# Gap between filled and empty levels and change in volume per atom of point defects in crystals that contain scandium

The following table reports the gap between filled and empty levels and change in volume per atom of 6 point defects in crystals that contain scandium. All values were computed at the r2SCAN level with the unnamed plane-wave code.

| crystal | crystal structure | defect | gap between filled and empty levels (eV) | change in volume (%) |
|---|---|---|---|---|
| CaSc2O4 | Cmcm | Na-doped, cell of 42 atoms | 0.0 | −0.070 |
| ScGa2N3 | P6_3mc | Si-doped, cell of 48 atoms | 0.0 | 2.798 |
| ScAuSn | half-Heusler | 25% Y | 0.2 | 2.885 |
| Sc3Ga2InN6 | Cm | Si-doped, cell of 24 atoms | 0.0 | −1.884 |
| Sc4C3 | I-43d | In-doped, cell of 28 atoms | 0.6 | 0.643 |
| Sc2Ge2O7 | C2/m | Si-doped, cell of 33 atoms | 5.1 | −1.492 |

We find no systematic dependence of the change in volume per atom on the gap between filled and empty levels among these crystals.